### Survey of lattice parameter a and formation energy across crystals with the zinc-blende structure

For 8 crystals with the zinc-blende structure, the lattice parameter a and formation energy were calculated with SevenNet-l3i5+D3(BJ) using SevenNet 0.13.0, and the results are collected in the table below. The mean atomic mass is not a calculated result but follows directly from the chemical formula.

```
crystal  mean atomic mass (u)   a (Å)  formation energy (eV/atom)
AlSb                     74.4  6.1592                       -0.09
SiC                      20.0  4.3468                       -0.32
SnC                      65.4  5.0523                        0.70
CdTe                    120.0  6.5263                       -0.37
InAs                     94.9  6.1180                       -0.17
AlN                      20.5  4.3723                       -1.53
CdS                      72.2  5.8670                       -0.68
ZnO                      40.7  4.5954                       -1.44
```

At 6.5263 Å, the lattice parameter a of CdTe exceeds that of every other entry, and at 4.3468 Å, the lattice parameter a of SiC is below all the rest. There is a general tendency for the lattice parameter a to be larger where the mean atomic mass is higher, although the pattern is not strict. One departure from the trend involves InAs and AlSb. The mean atomic mass is 94.9 u for InAs and 74.4 u for AlSb, whereas the lattice parameter a is 6.1180 Å and 6.1592 Å respectively, so the lattice parameter a of InAs is smaller despite its higher mean atomic mass.